The table lists the elastic constant C11 and maximum zone-centre phonon frequency without LO shift of 12 crystals of space group R3m, calculated with PET-OMat-S in UPET 0.3.1. The mean atomic mass is not a calculated result. It follows from the formula.

```
crystal     C11 (GPa)  max. phonon at Γ, no LO shift (cm⁻¹)  mean atomic mass (u)
MgIrSb2          29.5                                   207                 115.0
Ga3InSb4         73.4                                   206                 101.4
In4Sb2PN         51.3                                   477                  93.5
BaZn2Ni          90.0                                   203                  81.7
Ga4InSb3N2       52.1                                   539                  78.7
FeCo2Pd2        272.8                                   253                  77.3
Zn5Te2S3         87.9                                   311                  67.8
VInAsN           72.7                                   550                  63.7
TiNbSiC         245.9                                   632                  45.2
InBPN           223.0                                   947                  42.7
Al4AsP2N        130.3                                   667                  32.4
Li2MnCo3O8      237.2                                   635                  26.7
```

A higher mean atomic mass mostly goes with a lower maximum zone-centre phonon frequency without LO shift in this table. Compare MgIrSb2 and BaZn2Ni: mean atomic mass 115.0 u against 81.7 u, maximum zone-centre phonon frequency without LO shift 207 cm⁻¹ against 203 cm⁻¹. Despite the higher mean atomic mass, MgIrSb2 has the higher maximum zone-centre phonon frequency without LO shift.